Computed density of states near the Fermi level, change in volume per atom and distance to the site's neighbours of point defects in crystals that contain palladium

In this experiment 12 point defects in crystals that contain palladium were calculated with r2SCAN in GPAW 26.7.0, and their density of states near the Fermi level, change in volume per atom and distance to the site's neighbours are set out below.

\begin{tabular}{lrrrrr}
\hline
crystal & crystal structure & defect & DOS within 0.4 eV of the Fermi level (states/eV per atom) & change in volume (\%) & mean distance to neighbours (Å) \\
\hline
PdIr5 & P-3m1 & 25\% Pt & 1.0 & 0.086 & 2.75 \\
Lu2InPd2 & P4/mbm & 25\% Cu & 0.6 & -1.226 & 2.87 \\
PdSe2 & Pa-3 & Te-doped, cell of 24 atoms & 0.6 & 1.455 & 2.64 \\
Ti3PdSi4 & Pm & 25\% Bi & 0.5 & 13.825 & 2.93 \\
PdBi & NiAs type & 25\% Sb & 0.5 & -2.216 & 2.80 \\
LiPd2Ge & Heusler & 25\% Al & 0.4 & -0.450 & 2.61 \\
Pd2Pt2GeSn & Pmmm & 25\% In & 0.4 & 2.990 & 2.92 \\
CdPd5Se & P4/mmm & 20\% Pt & 0.3 & 0.199 & 2.81 \\
CoNi2PdSi4 & Pm & 25\% Pt & 0.3 & 3.502 & 2.43 \\
Pd2SiGe & Pmn2\_1 & 25\% In & 0.3 & 2.225 & 2.77 \\
Ni2Pd4Ge3 & Amm2 & 25\% Li & 0.2 & -2.777 & 2.55 \\
PdPt3Si2Ge2 & Pm & 25\% Al & 0.2 & -0.857 & 2.66 \\
\hline
\end{tabular}

The largest change in volume per atom belongs to Ti3PdSi4 with 25% Bi (13.825 %) and the smallest to Ni2Pd4Ge3 with 25% Li (-2.777 %). Whether the distance to the site's neighbours is high or low tells little about the change in volume per atom of these crystals. Averaged over the 4 crystals that contain silicon, the change in volume per atom is 4.674 %, against -0.242 % for the others.